## On the change in volume per atom and distance to the site's neighbours of point defects in crystals that contain niobium

The table lists the change in volume per atom and distance to the site's neighbours of 19 point defects in crystals that contain niobium, calculated with PET-OMat-S+D3(BJ) in UPET 0.3.1.

| crystal | crystal structure | defect | change in volume (%) | mean distance to neighbours (Å) |
|---|---|---|---|---|
| TaNbAl2O8 | Cm | 12.5% P | 8.9 | 2.326 |
| KNbF6 | P4_2/mcm | Sn-doped, cell of 32 atoms | 1.9 | 2.003 |
| Ta2Nb2AsP3 | C2 | Sn-doped, cell of 32 atoms | 1.5 | 2.677 |
| YNbSi2O8 | I-4 | Al-doped, cell of 24 atoms | 1.3 | 1.789 |
| Sr2NbAlO6 | Fm-3m | Ga-doped, cell of 40 atoms | 1.0 | 1.969 |
| NbFeSb | half-Heusler | 12.5% Zr | 1.0 | 2.618 |
| K2TaNbO6 | P4/mmm | N-doped, cell of 30 atoms | 0.7 | 2.003 |
| TaNbP2 | Imm2 | Ge-doped, cell of 36 atoms | 0.6 | 2.579 |
| GdNbO4 | C2/c | 12.5% N | 0.6 | 1.987 |
| NaLiNb2O6 | R3 | 8.33% F | 0.5 | 2.181 |
| NbCl4 | C2/m | Se-doped, cell of 30 atoms | 0.4 | 2.521 |
| ScNbO4 | P2/c | Sn-doped, cell of 48 atoms | 0.4 | 2.085 |
| Hf2Nb4C5 | C2 | Ta-doped, cell of 33 atoms | -0.1 | 2.206 |
| NbSeSBr2 | C2/m | P-doped, cell of 30 atoms | -0.4 | 2.204 |
| NbVO5 | Cm | Ta-doped, cell of 28 atoms | -0.8 | 1.919 |
| Li2TaNbO6 | R3 | W-doped, cell of 40 atoms | -1.0 | 1.962 |
| NbInO4 | P2/c | Ti-doped, cell of 24 atoms | -1.4 | 2.006 |
| Y2TaNbO8 | C2 | Sc-doped, cell of 24 atoms | -2.6 | 2.276 |
| TaNbSb2 | Imm2 | 25% Se | -3.9 | 2.696 |

At the top of the range in change in volume per atom stood TaNbAl2O8 with 12.5% P with 8.9 %, and at the bottom TaNbSb2 with 25% Se with -3.9 %. The change in volume per atom and the distance to the site's neighbours did not appear to be related in any clear way here.